The table below lists outward shift of the neighbours and maximum shift of a host atom for 6 magnesium vacancies in crystals that contain fluorine. All values were calculated with PBEsol in VASP.

| crystal | crystal structure | defect | mean outward shift of neighbours (Å) | max. shift of a host atom (Å) |
|---|---|---|---|---|
| MgFeF4 | Cmmm | Mg vacancy, cell of 23 atoms | 0.209 | 0.228 |
| Mg3CdF8 | Cmmm | Mg vacancy (site 1 of 2), cell of 23 atoms | 0.170 | 0.238 |
| MgF2 | P4_2/mnm | Mg vacancy, −2.4% biaxial strain in the (001) plane, cell of 23 atoms | 0.139 | 0.188 |
| KMgF3 | cubic perovskite | Mg vacancy, cell of 39 atoms | 0.084 | 0.118 |
| MgCdF4 | P4/mmm | Mg vacancy, cell of 23 atoms | 0.262 | 0.263 |
| LaMg2Te3F | P-6m2 | Mg vacancy, +1.6% biaxial strain in the (0001) plane, cell of 27 atoms | −0.019 | 0.199 |

The maximum shift of a host atom is largest for the Mg vacancy in MgCdF4 (0.263 Å) and smallest for the Mg vacancy in KMgF3 (0.118 Å). As a general tendency, the outward shift of the neighbours is larger in crystals whose maximum shift of a host atom is larger. The trend does not hold for the Mg vacancy in Mg3CdF8 and the Mg vacancy in MgFeF4. Although the Mg vacancy in Mg3CdF8 has the larger maximum shift of a host atom (0.238 Å versus 0.228 Å), its outward shift of the neighbours of 0.170 Å is smaller than the 0.209 Å of the Mg vacancy in MgFeF4.